Computed volume per atom, elastic constant C12 and elastic constant C11 for crystals of the Cu3Au type

Using VASP, r2SCAN calculations were carried out for 15 crystals of the Cu3Au type. The table holds their calculated volume per atom, elastic constant C12 and elastic constant C11. No calculation was needed for the mean atomic mass, which followed from the formula.

```
crystal  volume per atom (Å³)  mean atomic mass (u)  C12 (GPa)  C11 (GPa)
ScIr3                   15.14                   155     218.54      358.7
Ni3Ru                   11.28                    69     212.58      333.1
Ni3Ge                   11.06                    62     166.88      307.8
Pt3Sn                   16.35                   176     185.78      298.8
GaRu3                   13.78                    93     243.74      298.3
AlNi3                   10.96                    51     165.05      272.9
ScPd3                   15.77                    91     132.42      216.7
Cd3Mo                   18.73                   108      90.70      166.3
TaHg3                   19.95                   196     105.08      165.2
MnCu3                   12.46                    61     117.97      157.3
InCu3                   13.86                    76     118.36      152.5
NiHg3                   18.84                   165      79.93       99.6
Mn3Sn                   16.68                    71      42.94       95.2
La3Pb                   32.83                   156      32.26       62.8
SrCa3                   46.50                    52      13.80       19.7
```

Crystals with a higher elastic constant C11 mostly had a higher elastic constant C12 as well. An exception appeared between Cd3Mo and InCu3. The elastic constant C11 was 166.3 GPa for Cd3Mo and 152.5 GPa for InCu3, but the elastic constant C12 was 90.70 GPa and 118.36 GPa, so the elastic constant C12 of Cd3Mo was lower. The comparison of Ni3Ru with GaRu3 also went against the tendency: with the higher elastic constant C11 of the two (333.1 GPa against 298.3 GPa), Ni3Ru still had the lower elastic constant C12 (212.58 GPa against 243.74 GPa). The highest elastic constant C12 in the table belonged to GaRu3 (243.74 GPa), the lowest to SrCa3 (13.80 GPa).